Using VASP at the r2SCAN+rVV10 level, we calculated the electron affinity, mean nearest-neighbour distance, layer spacing and energy above the bulk of 9 sheets that contain tellurium. The values are listed below.

```
crystal        form  electron affinity (eV)  mean nearest-neighbour distance (Å)  layer spacing (Å)  energy above the bulk (J/m²)
Sb4Te3Se3  2 layers                   4.736                                2.867             10.172                          0.31
Ge4TeSe3   2 layers                   3.571                                2.561              5.507                          0.46
PbPTe3     2 layers                   4.082                                2.577              7.150                          0.25
CdMoTeO6   2 layers                   4.839                                1.861              9.032                          0.56
SiTe2      2 layers                   3.955                                2.519              6.819                          0.27
PbBi2Te4   2 layers                   4.347                                3.133             14.326                          0.30
WMoTe3Se   2 layers                   3.983                                2.628              7.141                          0.35
MoTe2      4 layers                   4.005                                2.723              7.123                          0.38
SnTe       3 layers                   3.670                                2.925              6.161                          0.49
```

The electron affinity ranges from 3.571 eV for Ge4TeSe3 to 4.839 eV for CdMoTeO6. On the whole, the electron affinity is larger where the layer spacing is larger. The trend does not hold everywhere. Compare PbBi2Te4 and CdMoTeO6, with a layer spacing of 14.326 Å and 9.032 Å respectively. Although PbBi2Te4 has the larger layer spacing, its electron affinity of 4.347 eV is smaller than the 4.839 eV found for CdMoTeO6.